### Computed formation energy, minimum direct gap and density in crystals that contain tin

For 9 crystals that contain tin, the formation energy, minimum direct gap and density were calculated with LDA in SIESTA, and the results are collected in the table.

| crystal | formation energy (eV/atom) | minimum direct gap (eV) | density (g/cm³) |
|---|---|---|---|
| GeSnC2 (P-6m2) | 1.3161 | 1.42 | 5.4 |
| Hf2SnPbO6 (P4/mmm) | -2.8970 | 2.00 | 9.6 |
| Cd2SnO4 (Pbam) | -1.6638 | 0.51 | 7.8 |
| ZrHfSn2O8 (I-4) | -2.9245 | 3.15 | 7.9 |
| Ti4PdPt3Sn4 (P-43m) | -0.7738 | 0.78 | 9.9 |
| SnO2 (Pbcn) | -1.9178 | 1.02 | 7.0 |
| Sr2ZrSnO6 (C2/m) | -3.2412 | 3.84 | 6.0 |
| Si2GeSn (P-4m2) | 0.1121 | 0.23 | 4.3 |
| Na2MgSnSe3S (Cm) | -0.9087 | 1.01 | 3.4 |

There is a tendency for the minimum direct gap to be smaller where the formation energy is higher. One counterexample is GeSnC2, whose formation energy of 1.3161 eV/atom is higher than that of Cd2SnO4 (-1.6638 eV/atom), although its minimum direct gap, 1.42 eV, is larger than the 0.51 eV of Cd2SnO4. Of the crystals in the table, GeSnC2 has the highest formation energy at 1.3161 eV/atom, and Sr2ZrSnO6 has the lowest, at -3.2412 eV/atom.